This table covers 6 sheets that contain lead. Its columns show the layer spacing, electron affinity, ionisation energy and band gap. Each value is the result of a calculation with LDA, done in SIESTA.

```
crystal                             form  layer spacing (Å)  electron affinity (eV)  ionisation energy (eV)  band gap (eV)
SnPb2O3                         2 layers               4.83                    2.93                     4.0           1.07
PbSe                            3 layers               5.85                    3.68                     4.6           0.89
PbBi2Te4                        2 layers              13.77                    4.57                     5.1           0.57
PbSeO3                          2 layers               4.10                    3.03                     6.0           2.99
PbI2      turned 180°, I over a deeper I               6.85                    3.71                     6.1           2.36
PbF4                            2 layers               3.72                    8.83                    10.8           1.92
```

As a rule, the electron affinity goes up with the ionisation energy. It is a tendency, not a law. Not every crystal fits. PbSeO3 has a higher ionisation energy than PbSe, 6.0 eV against 4.6 eV. Yet its electron affinity is smaller, 3.03 eV against 3.68 eV. At the top for ionisation energy stands PbF4, with 10.8 eV. At the bottom stands SnPb2O3, with 4.0 eV.